**Calculated electron affinity, band gap and mean nearest-neighbour distance for films that contain phosphorus**

The table lists the electron affinity, band gap and mean nearest-neighbour distance of 16 films that contain phosphorus, calculated with r2SCAN+rVV10 in the unnamed code.

```
crystal            crystal structure    film  electron affinity (eV)  band gap (eV)  mean nearest-neighbour distance (Å)
BP(110)                  zinc blende  20.9 Å                     5.1            0.6                               1.9459
CoP2(010)                     P2_1/c   5.5 Å                     4.9            0.5                               2.1605
BeCdSn2P4(100)                   I-4  14.2 Å                     4.7            0.2                               2.3130
HgP4(010)                     P2_1/c  10.4 Å                     4.4            0.7                               2.2585
In6SbAs2P3(10-10)               P31m   6.4 Å                     4.2            1.2                               2.5653
ZnSnAsP(010)                      Cc   4.1 Å                     4.2            1.2                               2.3841
In3SbAsP(100)                   Imm2   8.7 Å                     4.0            0.9                               2.6146
AlP(10-10)                  wurtzite  10.0 Å                     3.8            2.1                               2.3166
Ga3As2P(100)                   I-4m2   4.0 Å                     3.6            1.9                               2.3364
AlGaIn3P5(010)                    Cm   4.0 Å                     3.6            2.2                               2.3550
Al2PN(11-20)                    P3m1   7.0 Å                     3.6            1.9                               1.9558
Li3PS4(100)                    I-42m  13.9 Å                     3.5            2.5                               2.1650
LaZnPO(100)                   P4/nmm  10.0 Å                     2.8            1.2                               2.3437
YPO4(110)                   I4_1/amd   4.9 Å                     2.6            5.0                               1.6636
SrCaCu2P2(11-20)               P-3m1   4.0 Å                     2.5            1.0                               2.4204
Ca4P2O(100)                   I4/mmm   4.5 Å                     1.9            1.3                               2.5294
```

YPO4(110) tops the table in band gap with 5.0 eV. BeCdSn2P4(100) sits at the bottom with 0.2 eV. The band gap and the electron affinity mostly move in opposite directions across the table. Compare AlP(10-10) and SrCaCu2P2(11-20). The band gap of AlP(10-10) is larger, 2.1 eV against 1.0 eV, yet its electron affinity of 3.8 eV is larger than the 2.5 eV of SrCaCu2P2(11-20). The 3 crystals that contain oxygen have a mean band gap of 2.5 eV, the others 1.3 eV.